### Computed net spin moment per atom and density of states near the Fermi level of selected films with (101) faces

Here we collect calculated net spin moment per atom and density of states near the Fermi level for 8 films with (101) faces. The calculations used HSE06 and were run in the unnamed code. All structures used here were first relaxed with PBEsol.

| crystal | crystal structure | film | net moment per atom (μB) | DOS within 0.2 eV of the Fermi level (states/eV per atom) |
|---|---|---|---|---|
| NbNiGe2(101) | P4/nmm | 10.1 Å | 0.186 | 0.344 |
| Ti2Co(101) | I4/mmm | 11.3 Å | 0.249 | 0.497 |
| Al9Co8Ru2Ge(101) | – | 11 Å, Ge at the surface | 0.321 | 0.251 |
| Nb3V2Rh5(101) | – | 11 Å, V at the surface | 0.426 | 0.510 |
| NbVIr2(101) | – | 9 Å, V at the surface | 0.457 | 0.495 |
| NbMnIr2(101) | – | 9 Å, Mn at the surface | 0.945 | 0.639 |
| FeBi2(101) | I4/mcm | 10.9 Å | 0.960 | 0.310 |
| MnAl(101) | P4/mmm | 10.7 Å | 1.720 | 0.390 |

The net spin moment per atom is largest for MnAl(101) (1.720 μB) and smallest for NbNiGe2(101) (0.186 μB). Knowing the density of states near the Fermi level of a crystal in this table tells you little about its net spin moment per atom.